Maximum atomic spin moment and density of states near the Fermi level across films with (100) faces that contain nickel

Below you'll find 17 films with (100) faces that contain nickel with their maximum atomic spin moment and density of states near the Fermi level. These are calculated values. The method was PBEsol, run in VASP.

```
crystal,crystal structure,film,max. spin moment of an atom (μB),DOS within 0.2 eV of the Fermi level (states/eV per atom)
NaNiO2(100),C2/m,10.1 Å,0.691,0.239
TlFeNiS2(100),I-4m2,5.5 Å,0.449,0.531
HfCo2Ni2W(100),–,"8 Å, Co at the surface",0.659,0.885
FeNi(100),C2,6.0 Å,2.800,1.008
MnGa2Ni4Re(100),–,"8 Å, Re at the surface",3.179,1.029
Mn2Fe3Co4Ni6(100),–,"11 Å, Mn at the surface",3.596,1.045
NiCu(100),C2/m,6.2 Å,0.478,1.075
Fe5Ni2(100),C2/m,8.2 Å,2.600,1.129
FeCo2Ni3(100),C2/m,8.0 Å,2.829,1.142
Fe2Ni3(100),C2/m,3.6 Å,2.852,1.181
Co3NiPd2(100),–,"8 Å, Ni at the surface",1.998,1.250
FeNi3(100),Pmmn,4.0 Å,2.864,1.270
CoNiCu(100),I4mm,4.9 Å,1.842,1.318
FeNi4(100),C2/m,7.1 Å,2.744,1.404
CoNi4(100),C2/m,7.1 Å,1.772,1.419
CoNiPt(100),P4/nmm,5.3 Å,1.867,1.447
Ni4Pt(100),C2/m,3.6 Å,0.799,2.034
```

Knowing the maximum atomic spin moment of a crystal here tells you little about its density of states near the Fermi level. Split the table by whether the crystals contain iron. The 8 that do average 2.592 μB in maximum atomic spin moment, the others 1.476 μB. For maximum atomic spin moment, Mn2Fe3Co4Ni6(100) is at the top with 3.596 μB. TlFeNiS2(100) is at the bottom with 0.449 μB.